Calculations with PBEsol in VASP 6.6.1 gave the outward shift of the neighbours and defect formation energy of the 19 point defects in crystals that contain magnesium in this table.

```
crystal     crystal structure                                                                         defect  mean outward shift of neighbours (Å)  defect formation energy (eV)
MgTiS3                     Cm                              Mg-on-Ti antisite (site 1 of 2), cell of 30 atoms                                  0.10                          3.01
MgSc2Se4               spinel                                                   Sc vacancy, cell of 27 atoms                                  0.14                          6.66
Mg2Zn2CdO5                R3m                                     Zn vacancy (site 1 of 2), cell of 29 atoms                                  0.27                          5.83
Mg4TeSe3                   Cm                                     Mg vacancy (site 1 of 4), cell of 31 atoms                                 -0.21                          4.64
Mg2Zn2SeS3               P3m1                     Se-on-S antisite (next to 3 Mg and 1 Zn), cell of 32 atoms                                  0.08                          0.51
MgZn2             cubic Laves                                                   Mg vacancy, cell of 23 atoms                                 -0.03                          1.13
MgZn2SeS2                P3m1                                                   Mg vacancy, cell of 23 atoms                                 -0.12                          5.26
MgGeN2                   P3m1                            N vacancy (next to 3 Ge and 1 Mg), cell of 35 atoms                                 -0.01                          2.63
MgZnAl4O8               F-43m                                            Zn-on-Al antisite, cell of 28 atoms                                  0.11                          6.05
MgZn4O5                   R3m                                     Zn vacancy (site 1 of 4), cell of 29 atoms                                  0.22                          5.52
MgSiAs2                 I-42d                                            Si-on-Mg antisite, cell of 32 atoms                                 -0.15                          2.47
Mg5ZnO6                  Cmmm                                     Mg vacancy (site 1 of 3), cell of 23 atoms                                  0.12                          7.85
MgSiP2O8                 Amm2                                      P vacancy (site 2 of 2), cell of 23 atoms                                 -0.09                         12.86
MgZnO2                   P3m1                              Zn-on-Mg antisite (site 2 of 2), cell of 32 atoms                                  0.01                          2.40
MgIr2Si               Heusler                                            Ir-on-Mg antisite, cell of 32 atoms                                  0.01                          3.03
SrMg2Bi2                P-3m1                                                   Mg vacancy, cell of 29 atoms                                 -0.07                          2.01
Mg2Si            antifluorite                                            Mg-on-Si antisite, cell of 48 atoms                                  0.10                          3.03
CaMg5Te6                   Cm                              Mg-on-Te antisite (site 6 of 6), cell of 24 atoms                                 -0.10                          4.20
CaMgTe2                  P3m1  Ca-on-Mg antisite, +1.2% biaxial strain in the (0001) plane, cell of 36 atoms                                  0.19                         -1.27
```

No clear link between defect formation energy and outward shift of the neighbours appears in these data. The Zn vacancy in Mg2Zn2CdO5 has the largest outward shift of the neighbours in the table, 0.27 Å. The Mg vacancy in Mg4TeSe3 has the smallest outward shift of the neighbours, -0.21 Å. Each defect is neutral, and its energy is taken for atoms exchanged with the pure elements.